**Computed band gaps for crystals of three elements**

The following table gives band gaps for 11 crystals of three elements. The values were obtained with mBJ, as implemented in VASP 6.6.1. All calculations start from structures relaxed with PBEsol. Only the chemical formula is needed for the mean atomic mass, so it is not a result of the calculations.

| crystal | structure | mean atomic mass (u) | band gap (eV) |
|---|---|---|---|
| Pb2TeSe | P-4m2 | 155.24 | 0.91 |
| ZnCd3Se4 | P-43m | 89.81 | 2.12 |
| MgCd3Se4 | P-43m | 84.68 | 2.41 |
| Sr3SbN | Pm-3m | 79.73 | 0.77 |
| HfSiO4 | C2/m | 45.10 | 6.58 |
| YScN2 | Cm | 40.47 | 1.00 |
| Sc2SeO2 | I4/mmm | 40.18 | 2.01 |
| Al2AsP | Pmc2_1 | 39.96 | 2.35 |
| ZnNi3O4 | R-3m | 38.18 | 3.71 |
| YSc4N5 | Immm | 33.88 | 0.93 |
| Al5AsP4 | Cm | 33.37 | 2.01 |

HfSiO4 shows the largest band gap in the table, 6.58 eV, while Sr3SbN shows the smallest, 0.77 eV. For these crystals, the mean atomic mass and the band gap appear unrelated. Of the crystals in the table, 3 contain oxygen. Their mean band gap is 4.10 eV, while the others average 1.56 eV.